Point defects in crystals that contain tungsten: density of states near the Fermi level, defect formation energy, maximum shift of a host atom and outward shift of the neighbours

Here we collect calculated density of states near the Fermi level, defect formation energy, maximum shift of a host atom and outward shift of the neighbours for 16 point defects in crystals that contain tungsten. The calculations used r2SCAN and were run in the unnamed code.

```
crystal    crystal structure                                                     defect  DOS within 0.4 eV of the Fermi level (states/eV per atom)  defect formation energy (eV)  max. shift of a host atom (Å)  mean outward shift of neighbours (Å)
NbWSi2C4                P3m1                                W vacancy, cell of 31 atoms                                                        0.3                         1.973                           0.15                                 0.111
HfTi5W2C8               C2/m                 Ti vacancy (site 3 of 3), cell of 31 atoms                                                        0.3                         8.241                           0.12                                 0.099
VW2N3                   Amm2                  W vacancy (site 1 of 2), cell of 29 atoms                                                        0.3                        −2.563                           0.09                                 0.069
Ti4Al2WC3                R3m                 Ti vacancy (site 4 of 4), cell of 39 atoms                                                        0.4                         5.414                           0.06                                 0.049
Pt2W                    Immm                         Pt-on-W antisite, cell of 27 atoms                                                        0.6                        −0.069                           0.04                                 0.033
WN                  P6_3/mmc                  W vacancy (site 1 of 2), cell of 31 atoms                                                        0.3                        −0.553                           0.21                                 0.027
NbW2Mo2C5               P3m1                 C vacancy (next to 6 Mo), cell of 39 atoms                                                        0.3                         2.142                           0.04                                 0.025
V3Al2WC2                P3m1  W-on-Al antisite (next to 6 Al and 6 V), cell of 32 atoms                                                        0.6                         1.490                           0.03                                 0.004
WMo8                  I4/mmm  W-on-Mo antisite (next to 6 Mo and 2 W), cell of 27 atoms                                                        0.6                         0.009                           0.00                                 0.001
WMo3N4                 P-3m1         N vacancy (next to 3 Mo and 3 W), cell of 31 atoms                                                        0.4                         1.318                           0.07                                −0.019
W6Mo                    C2/m         W vacancy (next to 2 Mo and 6 W), cell of 27 atoms                                                        0.5                         3.644                           0.04                                −0.022
Zr3WMo2N6                 R3           W-on-Mo antisite (site 2 of 2), cell of 36 atoms                                                        0.3                         0.596                           0.03                                −0.026
Al10WMo                 P312                 Al vacancy (site 4 of 5), cell of 35 atoms                                                        0.3                         2.072                           0.12                                −0.033
WMoSi2Ge2               Cmmm                                W vacancy, cell of 35 atoms                                                        0.1                         2.394                           0.08                                −0.044
Nb5W2                 I4/mmm                 Nb vacancy (site 1 of 3), cell of 34 atoms                                                        0.9                         2.982                           0.09                                −0.085
Zr2WSi2               P4/mbm                               Zr vacancy, cell of 29 atoms                                                        0.4                         4.712                           0.20                                −0.126
```

Knowing the outward shift of the neighbours of a crystal in this table tells you little about its defect formation energy. Averaged over the 5 crystals that contain carbon, the outward shift of the neighbours is 0.058 Å. For the remaining crystals the mean is −0.020 Å.

We treat only neutral defects, and the defect energies assume that atoms are exchanged with the pure elements.